## Calculated density and mean nearest-neighbour distance of crystals that contain strontium

This table holds calculated density and mean nearest-neighbour distance for 14 crystals that contain strontium. The method is SevenNet-0, the program SevenNet. The mean atomic mass is not a calculated result but follows from the formula.

```json
[
  {"crystal": "SrCaTiO4 (I4mm)", "density (g/cm³)": 4.3, "mean nearest-neighbour distance (Å)": 2.079, "mean atomic mass (u)": 34.22},
  {"crystal": "SrHfSi3O9 (P-6c2)", "density (g/cm³)": 4.2, "mean nearest-neighbour distance (Å)": 1.740, "mean atomic mass (u)": 35.31},
  {"crystal": "SrSeO4 (F-43m)", "density (g/cm³)": 3.5, "mean nearest-neighbour distance (Å)": 1.909, "mean atomic mass (u)": 38.43},
  {"crystal": "SrO2 (I4/mmm)", "density (g/cm³)": 4.6, "mean nearest-neighbour distance (Å)": 1.884, "mean atomic mass (u)": 39.87},
  {"crystal": "Sr2CrO4 (I4/mmm)", "density (g/cm³)": 5.1, "mean nearest-neighbour distance (Å)": 2.111, "mean atomic mass (u)": 41.60},
  {"crystal": "Sr2TiRuO6 (P4/mmm)", "density (g/cm³)": 5.6, "mean nearest-neighbour distance (Å)": 2.124, "mean atomic mass (u)": 42.02},
  {"crystal": "Sr2ZrRuO6 (P4/mcc)", "density (g/cm³)": 5.7, "mean nearest-neighbour distance (Å)": 2.156, "mean atomic mass (u)": 46.35},
  {"crystal": "SrClF (P4/nmm)", "density (g/cm³)": 3.9, "mean nearest-neighbour distance (Å)": 2.717, "mean atomic mass (u)": 47.36},
  {"crystal": "SrLi2Ta2O7 (I4/mmm)", "density (g/cm³)": 6.5, "mean nearest-neighbour distance (Å)": 2.053, "mean atomic mass (u)": 47.95},
  {"crystal": "Sr3Ru2SnO9 (P4/mmm)", "density (g/cm³)": 6.2, "mean nearest-neighbour distance (Å)": 2.164, "mean atomic mass (u)": 48.51},
  {"crystal": "Sr2ScTaO6 (Amm2)", "density (g/cm³)": 6.0, "mean nearest-neighbour distance (Å)": 2.130, "mean atomic mass (u)": 49.71},
  {"crystal": "Sr2TaGaO6 (I4/m)", "density (g/cm³)": 6.8, "mean nearest-neighbour distance (Å)": 2.128, "mean atomic mass (u)": 52.19},
  {"crystal": "SrZrRuPbO6 (Pmmm)", "density (g/cm³)": 7.0, "mean nearest-neighbour distance (Å)": 2.187, "mean atomic mass (u)": 58.31},
  {"crystal": "Sr2HfO4 (I4/mmm)", "density (g/cm³)": 6.4, "mean nearest-neighbour distance (Å)": 2.173, "mean atomic mass (u)": 59.68}
]
```

Mean atomic mass and density tend to rise together, with a higher mean atomic mass mostly paired with a higher density. Against this tendency, SrClF has a higher mean atomic mass than SrO2 (47.36 u against 39.87 u) and yet a lower density (3.9 g/cm³ against 4.6 g/cm³). With more room per atom (20.38 Å³ against 14.51 Å³), SrClF ends up less dense than SrO2, even though its atoms are heavier. The mean atomic mass hardly differs between SrClF (47.36 u) and SrLi2Ta2O7 (47.95 u), while the density does (3.9 g/cm³ against 6.5 g/cm³).